Below are the mean nearest-neighbour distance and layer spacing of 13 sheets that contain tungsten. None of these numbers are measured. They come from r2SCAN+D3(BJ) calculations done in GPAW.

| crystal | form | mean nearest-neighbour distance (Å) | layer spacing (Å) |
|---|---|---|---|
| WMoTe4 | 2 layers | 2.733 | 7.1181 |
| WAsBr | 2 layers | 2.575 | 6.8679 |
| WMoTe2Se2 | 3 layers | 2.610 | 6.7800 |
| WTeS | turned 180°, S over W | 2.520 | 6.6534 |
| W2Se3S | 2 layers | 2.466 | 6.5414 |
| WMoSe4 | 2 layers | 2.525 | 6.5319 |
| HfWSe4 | 2 layers | 2.572 | 6.4565 |
| NbWTe2S2 | 2 layers | 2.522 | 6.4422 |
| WSeS | 3 layers | 2.449 | 6.3849 |
| W2Mo2Se3S5 | 2 layers | 2.430 | 6.3545 |
| W2TeS3 | 2 layers | 2.452 | 6.2689 |
| ReWS4 | 2 layers | 2.382 | 6.1647 |
| ReWMoS6 | 2 layers | 2.380 | 6.1308 |

The largest layer spacing in the table belongs to WMoTe4 (7.1181 Å), and the smallest to ReWMoS6 (6.1308 Å). Crystals with a larger layer spacing tend to have a larger mean nearest-neighbour distance as well, though this is a tendency rather than a strict rule. An example that does not fit is WTeS against HfWSe4: 6.6534 Å against 6.4565 Å in layer spacing, but 2.520 Å against 2.572 Å in mean nearest-neighbour distance, so the mean nearest-neighbour distance of WTeS is smaller.